We calculated ionisation energy and band gap for 9 films with (100) faces that contain selenium with PBE in CP2K, and the results are collected in the table below.

\begin{tabular}{lrrrr}
\hline
crystal & crystal structure & film & ionisation energy (eV) & band gap (eV) \\
\hline
Sr3Ca3Ti6Se4O14(100) & – & 8 Å, Se at the surface & 6.812 & 0.89 \\
Zn4CdSe5(100) & I-4m2 & 8.2 Å & 5.691 & 1.63 \\
Li3PSe4(100) & I-42m & 8.9 Å & 5.400 & 1.14 \\
Sc2GeTe2Se2(100) & Imm2 & 5.7 Å & 4.798 & 0.69 \\
Pb5Se4S(100) & Immm & 8.7 Å & 4.798 & 1.10 \\
Pb6Te2SeS3(100) & C2/m & 13.2 Å & 4.446 & 0.86 \\
KAg3Se2(100) & C2/m & 7.5 Å & 4.042 & 0.44 \\
KNaSe(100) & Pnma & 8.1 Å & 3.478 & 1.68 \\
Cs3Na6B3Se2O7(100) & – & 9 Å, Se at the surface & 3.264 & 1.62 \\
\hline
\end{tabular}

The highest ionisation energy in the table belongs to Sr3Ca3Ti6Se4O14(100), at 6.812 eV, and the lowest to Cs3Na6B3Se2O7(100), at 3.264 eV. There is no obvious pattern connecting ionisation energy with band gap in the table.